## Calculated density, lattice parameter c and Fermi velocity of crystals of the WC type

The table below lists the density, lattice parameter c and Fermi velocity of 11 crystals of the WC type, calculated with RPBE in SIESTA.

```json
[
  {"crystal": "AgIr", "density (g/cm³)": 15.21, "c (Å)": 4.92, "mean Fermi velocity (×10⁵ m/s)": 2.9},
  {"crystal": "HfN", "density (g/cm³)": 12.95, "c (Å)": 2.93, "mean Fermi velocity (×10⁵ m/s)": 3.3},
  {"crystal": "CoAg", "density (g/cm³)": 9.04, "c (Å)": 4.66, "mean Fermi velocity (×10⁵ m/s)": 3.5},
  {"crystal": "AgRu", "density (g/cm³)": 10.59, "c (Å)": 4.90, "mean Fermi velocity (×10⁵ m/s)": 4.1},
  {"crystal": "TaP", "density (g/cm³)": 10.90, "c (Å)": 3.35, "mean Fermi velocity (×10⁵ m/s)": 4.1},
  {"crystal": "MoC", "density (g/cm³)": 8.53, "c (Å)": 2.83, "mean Fermi velocity (×10⁵ m/s)": 5.4},
  {"crystal": "MoP", "density (g/cm³)": 7.13, "c (Å)": 3.21, "mean Fermi velocity (×10⁵ m/s)": 5.9},
  {"crystal": "WP", "density (g/cm³)": 11.98, "c (Å)": 3.23, "mean Fermi velocity (×10⁵ m/s)": 6.5},
  {"crystal": "AlCu", "density (g/cm³)": 5.37, "c (Å)": 4.15, "mean Fermi velocity (×10⁵ m/s)": 8.9},
  {"crystal": "SiC", "density (g/cm³)": 3.56, "c (Å)": 2.59, "mean Fermi velocity (×10⁵ m/s)": 10.9},
  {"crystal": "InAg", "density (g/cm³)": 8.25, "c (Å)": 4.82, "mean Fermi velocity (×10⁵ m/s)": 11.2}
]
```

The highest Fermi velocity in the table belongs to InAg (11.2 ×10⁵ m/s), the lowest to AgIr (2.9 ×10⁵ m/s). For most pairs of crystals, the one with the higher Fermi velocity has the lower density. The trend does not hold for WP and CoAg. Although the Fermi velocity of WP is higher, at 6.5 ×10⁵ m/s compared with 3.5 ×10⁵ m/s, its density is higher: 11.98 g/cm³ against 9.04 g/cm³.